I computed volume per atom, band gap and density for 11 crystals that contain oxygen with PBE, using SIESTA. The results are in the table. The mean atomic mass is not a calculated result. It follows from the formula.

| crystal | volume per atom (Å³) | band gap (eV) | density (g/cm³) | mean atomic mass (u) |
|---|---|---|---|---|
| BaHf2PbO6 (P4/mmm) | 14.7 | 3.33 | 9.04 | 80 |
| HfO2 (I4_1/amd) | 14.3 | 4.35 | 8.13 | 70 |
| HfSO (P2_13) | 15.5 | 2.81 | 8.11 | 76 |
| TlCuO2 (R-3m) | 16.3 | 0.00 | 7.65 | 75 |
| Sr2CaTa3O9 (Cmmm) | 13.3 | 0.00 | 7.53 | 60 |
| AlCd2AgO4 (P2/m) | 12.5 | 0.00 | 7.06 | 53 |
| CaCd2PbO4 (P4/mmm) | 15.9 | 0.00 | 7.02 | 67 |
| CuO (zinc blende) | 11.7 | 0.00 | 5.64 | 40 |
| ZrHfTi2O8 (I-4m2) | 12.5 | 3.36 | 5.46 | 41 |
| ZrO2 (I4_1/amd) | 14.7 | 3.80 | 4.65 | 41 |
| CaMgO2 (P4/mmm) | 12.3 | 3.01 | 3.26 | 24 |

The mean atomic mass and the volume per atom tend to rise together in this table. Compare BaHf2PbO6 and CaCd2PbO4. The mean atomic mass of BaHf2PbO6 is higher (80 u against 67 u), but its volume per atom, 14.7 Å³, is smaller than that of CaCd2PbO4, 15.9 Å³. A further case is Sr2CaTa3O9 and ZrO2. Sr2CaTa3O9 has a higher mean atomic mass than ZrO2 (60 u vs. 41 u), while its volume per atom is smaller (13.3 Å³ vs. 14.7 Å³). The volume per atom is largest for TlCuO2, with 16.3 Å³, and smallest for CuO, with 11.7 Å³.